Calculated volume per atom and effective hole mass for crystals that contain cadmium

The table below lists the volume per atom and effective hole mass of 11 crystals that contain cadmium, calculated with LAK in VASP 6.6.1. Unlike the other columns, the mean atomic mass was not calculated but taken from the formula.

| crystal | volume per atom (Å³) | mean atomic mass (u) | hole mass (mₑ) |
|---|---|---|---|
| CdTe (zinc blende) | 37.5 | 120 | 0.2 |
| Be3CdSeS3 (Amm2) | 18.3 | 39 | 0.6 |
| Zn3CdSeS3 (Amm2) | 22.6 | 60 | 0.5 |
| K4CdAs2 (R-3m) | 39.0 | 60 | 2.0 |
| Sr4MgCdSi4O14 (P-4) | 14.5 | 34 | 2.9 |
| Mg3CdSeS3 (Amm2) | 24.5 | 45 | 0.6 |
| CsCdBrCl2 (P4/mmm) | 31.5 | 79 | 0.6 |
| CdSe (wurtzite) | 30.5 | 96 | 0.3 |
| Sr2CdSi2O7 (P-42_1m) | 15.1 | 38 | 2.6 |
| Cd4SiSnO8 (P2/m) | 12.2 | 52 | 5.9 |
| BaCdC2O6 (R-3m) | 14.0 | 37 | 2.1 |

Crystals with a larger effective hole mass mostly have a lower mean atomic mass. This does not hold for Cd4SiSnO8 and BaCdC2O6. Although Cd4SiSnO8 has a larger effective hole mass, 5.9 mₑ against 2.1 mₑ, its mean atomic mass of 52 u is higher than the 37 u of BaCdC2O6. If you separate the 3 crystals that contain silicon from the others, the mean effective hole mass comes to 3.8 mₑ for them and 0.9 mₑ for the rest.